We calculate the density and mean nearest-neighbour distance of 17 crystals of three elements with PET-OMat-S in UPET, and the following table reports the results. We derive the mean atomic mass from the formula alone, not from the calculations.

```
crystal	structure	density (g/cm³)	mean nearest-neighbour distance (Å)	mean atomic mass (u)
HfW2N	Cmmm	15.8	2.15	140.04
Hf5TaC4	P3m1	12.4	2.23	112.14
TiTa3Si2	Fmm2	11.2	2.60	107.81
MnCdTe2	P-4m2	5.2	2.78	105.64
Ga6AgAu	R-3m	7.6	2.72	90.40
Nb2CoNi	Pmmm	8.8	2.70	75.86
HfPbO4	P-4m2	10.0	2.10	74.95
TiAl2Pt	Pmn2_1	8.0	2.69	74.23
TaCuN2	R-3m	9.0	1.92	68.13
Al3In5N8	P3m1	5.7	2.02	47.94
ScInN2	P4/nmm	6.3	2.25	46.95
AlCuS2	P6_3/mmc	3.4	2.22	38.66
BaMnF6	Fm-3m	2.9	1.94	38.28
Ti2BC	P2_1/m	4.6	2.02	29.64
MgMnO2	R3m	3.5	2.03	27.81
ZrSi5N8	Pm	3.5	1.76	24.55
Si5CN8	I-4	3.5	1.65	18.89
```

Among these crystals, MnCdTe2 has the largest mean nearest-neighbour distance, 2.78 Å, and Si5CN8 the smallest, 1.65 Å. The table shows a general tendency for the mean nearest-neighbour distance to rise as the mean atomic mass rises. Compare HfW2N with Nb2CoNi. The mean atomic mass of HfW2N is higher (140.04 u against 75.86 u), while its mean nearest-neighbour distance is smaller (2.15 Å against 2.70 Å). A near match in mean atomic mass between Nb2CoNi (75.86 u) and HfPbO4 (74.95 u) does not carry over to the mean nearest-neighbour distance, which is 2.70 Å for the one and 2.10 Å for the other.